## Densities of states near the Fermi level of crystals that contain niobium: calculated values

I ran PBEsol calculations in Quantum ESPRESSO for 16 crystals that contain niobium, and the table gives their densities of states near the Fermi level. The crystal structures used here had been relaxed beforehand with PBE. Unlike the other columns, the mean atomic mass follows from the formula alone and needs no calculation.

| crystal | mean atomic mass (u) | DOS within 0.2 eV of the Fermi level (states/eV per atom) |
|---|---|---|
| Nb3Ga (Pm-3n) | 87.11 | 1.56 |
| ZrNb5 (P2/m) | 92.63 | 1.50 |
| Nb3CoAgMo3 (R3) | 91.67 | 1.14 |
| TaNbCo6 (P4/mmm) | 78.43 | 0.98 |
| TaNbC2 (P-6m2) | 74.47 | 0.84 |
| NbN (P6_3/mmc) | 53.46 | 0.59 |
| TiNbCN (P3m1) | 41.70 | 0.57 |
| NbCrC (P3m1) | 52.30 | 0.49 |
| Ti3NbB4 (Pm) | 34.97 | 0.47 |
| ZrNb2N3 (I4/mmm) | 53.18 | 0.43 |
| Ta3NbSi4 (Pmm2) | 93.51 | 0.37 |
| Ta2NbSi4Ge2 (C2) | 79.16 | 0.37 |
| Hf3Nb2N5 (R-3m) | 79.13 | 0.36 |
| ZrNb2MoN4 (Cm) | 53.63 | 0.32 |
| TaNbCN (R3m) | 74.97 | 0.29 |
| TaNbN2 (P3m1) | 75.47 | 0.25 |

There is no clear trend linking the mean atomic mass to the density of states near the Fermi level in these results. TaNbCo6 and Hf3Nb2N5 have nearly the same mean atomic mass (78.43 u and 79.13 u) but clearly different values of the density of states near the Fermi level (0.98 states/eV per atom and 0.36 states/eV per atom).